# Density and Poisson's ratio of crystals that contain oxygen

For 13 crystals that contain oxygen I calculated the density and Poisson's ratio with SevenNet-l3i5, using SevenNet, and collected the results below.

| crystal | density (g/cm³) | Poisson's ratio |
|---|---|---|
| Li16Sb2N8O (R-3) | 2.98 | 0.2115 |
| ZrO2 (I4_1/amd) | 4.59 | 0.4017 |
| LuScSi2O7 (C2) | 4.79 | 0.3076 |
| Sr3LiSbO6 (R-3c) | 5.06 | 0.2789 |
| Ti3WO8 (C222) | 5.09 | 0.4016 |
| MgZn2CdO4 (Pm) | 5.12 | 0.3715 |
| ScInO3 (cubic perovskite) | 5.13 | 0.3830 |
| Ba2YNbO6 (P4/mmm) | 5.79 | 0.2648 |
| Zn3CuO4 (Pm-3m) | 6.71 | 0.3549 |
| Zr2CO (R-3m) | 6.77 | 0.3258 |
| La3InO (Pm-3m) | 6.80 | 0.3730 |
| Cd2BiSbO6 (R3) | 7.57 | 0.3446 |
| Hf2SiSnO8 (Pmmn) | 7.66 | 0.2831 |

The highest density belongs to Hf2SiSnO8 (7.66 g/cm³), the lowest to Li16Sb2N8O (2.98 g/cm³). I don't see any clear relation between Poisson's ratio and density in this table. Sr3LiSbO6 and Hf2SiSnO8 have nearly the same Poisson's ratio (0.2789 and 0.2831) but clearly different values of density: 5.06 g/cm³ and 7.66 g/cm³.